Mean nearest-neighbour distance and density of crystals that contain iron

The rows hold 14 crystals that contain iron. Their mean nearest-neighbour distance and density are calculated values, obtained with PBE in the unnamed code. Mean atomic masses follow from the formulas. They are not results of the calculations.

```
crystal       structure  mean atomic mass (u)  mean nearest-neighbour distance (Å)  density (g/cm³)
ZnFeC2O6            R-3                  24.1                                1.466             4.06
Fe2TeO6        P4_2/mnm                  37.3                                1.912             5.68
Al8Fe4CoNi3       Pm-3m                  42.1                                2.473             5.92
CdFeO2           I4_122                  50.1                                2.002             6.11
TiFe          CsCl type                  51.9                                2.559             6.68
Fe3RuN               C2                  56.5                                1.902             8.24
Fe5Co3Ni2          Cmmm                  57.3                                2.457             8.28
FeCo               R-3m                  57.4                                2.514             8.36
Fe2Co3Ni2          I4mm                  58.0                                2.472             8.64
FeGe              P2_13                  64.2                                2.367             8.41
Ti4CrFe2Ir          R3m                  68.4                                2.545             8.31
Fe5Pt              Cmmm                  79.1                                2.510            10.40
MnFe4Pd11            Cm                  90.6                                2.697            10.26
FePd3        Cu3Au type                  93.8                                2.751            10.58
```

Density and mean atomic mass go together, as a rule. A higher density mostly comes with a higher mean atomic mass. Fe2Co3Ni2 breaks the tendency. With 8.64 g/cm³, its density is higher than the 8.31 g/cm³ of Ti4CrFe2Ir. Its mean atomic mass of 58.0 u is lower than the 68.4 u of Ti4CrFe2Ir. Volume per atom decides this case. It is 13.7 Å³ for Ti4CrFe2Ir and 11.1 Å³ for Fe2Co3Ni2. Density is mean atomic mass over that volume, so Ti4CrFe2Ir is less dense despite its heavier atoms.

Whether each of these crystals can be made is not shown by such calculations. Some are purely hypothetical.